Listed below are the volume per atom and band gap of 15 crystals of space group F-43m that contain oxygen, as calculated in VASP with PBEsol.

| crystal | volume per atom (Å³) | band gap (eV) |
|---|---|---|
| SrZrTiPbO6 | 12.997 | 2.49 |
| KLiTaNbO6 | 12.409 | 1.85 |
| KNaTaNbO6 | 12.491 | 1.83 |
| CaTaNbO6 | 13.487 | 1.75 |
| Be4TeO7 | 9.162 | 1.41 |
| V4GaO8 | 9.924 | 0.00 |
| BaSrSnPbO6 | 14.615 | 0.00 |
| KLaZrNbO6 | 13.408 | 0.00 |
| InFe4AgO8 | 11.462 | 0.00 |
| NaLiTi4O8 | 10.958 | 0.00 |
| ZnCdNi4O8 | 10.252 | 0.00 |
| SrCaScReO6 | 12.586 | 0.00 |
| BaNaSnBiO6 | 14.190 | 0.00 |
| SrFeSnBiO6 | 13.310 | 0.00 |
| ZnSeO4 | 16.409 | 0.00 |

No clear connection between the band gap and the volume per atom can be discerned in these data. The largest volume per atom in the table belongs to ZnSeO4, at 16.409 Å³, while the smallest is that of Be4TeO7, at 9.162 Å³. A mean volume per atom of 14.038 Å³ is found for the 3 crystals that contain tin, compared with 12.129 Å³ for the rest of the table.